### Shear modulus and volume per atom of crystals of three elements

For 10 crystals of three elements I calculated shear modulus and volume per atom with PET-OMAD-S. The runs were done in UPET, and the results are in the table. Note on the mass column: it is determined by the formula and involves no calculation.

| crystal | mean atomic mass (u) | shear modulus (GPa) | volume per atom (Å³) |
|---|---|---|---|
| CsLiSe (P4/nmm) | 72.94 | 14 | 27.92 |
| In6AsP5 (Pm) | 76.56 | 31 | 25.86 |
| GeSeS (Pc) | 61.22 | 13 | 25.07 |
| Li2CuS2 (I-4) | 28.31 | 18 | 16.13 |
| TiAl2Ag (P4/mmm) | 52.43 | 52 | 15.85 |
| Pd5PtGe3 (Amm2) | 105.01 | 37 | 14.84 |
| AlRu2W (Heusler) | 103.24 | 59 | 13.96 |
| NaNbO3 (R-3) | 32.78 | 38 | 12.89 |
| Zr2HfN3 (P-6m2) | 67.16 | 148 | 11.60 |
| WMoO4 (Cmmm) | 57.30 | 129 | 10.91 |

Crystals with a larger volume per atom tend to have a lower shear modulus, though not without exceptions. CsLiSe goes against this: its volume per atom is larger than that of GeSeS (27.92 Å³ against 25.07 Å³), yet its shear modulus is higher (14 GPa against 13 GPa). The shear modulus of Zr2HfN3 is the highest in the set (148 GPa), and that of GeSeS is the lowest (13 GPa).